## Crystals that contain tungsten: elastic constant C33, Poisson's ratio, density and transverse speed of sound

Calculations with LDA, run in Quantum ESPRESSO, supplied the elastic constant C33, Poisson's ratio, density and transverse speed of sound of the 7 crystals that contain tungsten collected in the table below.

| crystal | structure | C33 (GPa) | Poisson's ratio | density (g/cm³) | transverse speed of sound (km/s) |
|---|---|---|---|---|---|
| WO3 | P6/mmm | 633 | 0.25 | 6.496 | 4.29 |
| CrWMo2N4 | P-3m1 | 843 | 0.25 | 10.853 | 4.72 |
| WP | WC type | 568 | 0.25 | 12.700 | 3.52 |
| WN | WC type | 790 | 0.30 | 16.561 | 3.40 |
| PtWMo2 | P4/mmm | 410 | 0.31 | 15.865 | 2.92 |
| Ti2PtW | P4/mmm | 328 | 0.33 | 13.294 | 2.61 |
| Ta2PtW | P4/mmm | 350 | 0.36 | 19.118 | 2.15 |

Averaged over the 3 crystals that contain platinum, the Poisson's ratio comes to 0.33. The remaining crystals average 0.26. In most cases, the crystals with the higher transverse speed of sound turn out to be the ones with the lower Poisson's ratio.